Table of effective hole mass and effective electron mass, crystals that contain sodium

We calculated effective hole mass and effective electron mass for 12 crystals that contain sodium. The runs used r2SCAN in VASP 6.6.1. Results are in the table. The input structures had already been relaxed using PBEsol. Note on the mass column: it is taken from the formula and was not calculated.

| crystal | structure | mean atomic mass (u) | hole mass (mₑ) | electron mass (mₑ) |
|---|---|---|---|---|
| KNa3I4 | Pm-3m | 76.96 | 0.86 | 0.302 |
| Na4Ag4Te2SeS | I4mm | 74.14 | 0.29 | 0.129 |
| NaNbSe2 | P6_3/mmc | 68.46 | 0.73 | 0.539 |
| NaAuO2 | Cmcm | 62.99 | 2.00 | 0.770 |
| NaCrSe2 | R-3m | 58.23 | 0.69 | 0.431 |
| NaLiTa2Ge2O10 | C2 | 43.57 | 4.52 | 0.685 |
| Na2ZnSnO4 | C222_1 | 36.76 | 1.45 | 0.351 |
| Na2PtH4 | I4/mmm | 35.01 | 2.41 | 0.554 |
| Na4IF3 | Pm-3m | 34.48 | 1.46 | 0.467 |
| Na9SbP2 | Immm | 32.55 | 0.35 | 0.128 |
| NaCrO2 | C2/m | 26.75 | 2.45 | 1.175 |
| Na5LiS6 | Amm2 | 26.19 | 0.95 | 0.347 |

The effective hole mass of NaLiTa2Ge2O10 is the largest in the set (4.52 mₑ). The effective hole mass of Na4Ag4Te2SeS is the smallest (0.29 mₑ). The trend is positive. Crystals whose effective electron mass is larger usually show a larger effective hole mass. An exception: NaNbSe2 has a larger effective electron mass than Na2ZnSnO4 (0.539 mₑ, 0.351 mₑ), but a smaller effective hole mass (0.73 mₑ, 1.45 mₑ).